The table lists the elastic constant C11 and Young's modulus of 7 crystals that contain oxygen, calculated with PBE in VASP 6.6.1.

| crystal | structure | C11 (GPa) | Young's modulus (GPa) |
|---|---|---|---|
| ScAlGa2O6 | R3 | 349 | 229.9 |
| SrZr2SnO6 | P4/mmm | 300 | 201.7 |
| NaLaZr2O6 | P4/mmm | 291 | 194.8 |
| GeSnO3 | cubic perovskite | 283 | 186.2 |
| NaLiBi2O6 | R3 | 154 | 138.2 |
| Sr3SnO | Pm-3m | 86 | 83.9 |
| CuSbSO | R3m | 147 | 55.9 |

The lowest Young's modulus in the table is that of CuSbSO (55.9 GPa), and the highest Young's modulus is that of ScAlGa2O6 (229.9 GPa). The data show a tendency for the Young's modulus to be higher in crystals whose elastic constant C11 is higher. CuSbSO and Sr3SnO depart from this tendency. CuSbSO has the higher elastic constant C11 (147 GPa against 86 GPa), yet its Young's modulus (55.9 GPa) is lower than that of Sr3SnO (83.9 GPa).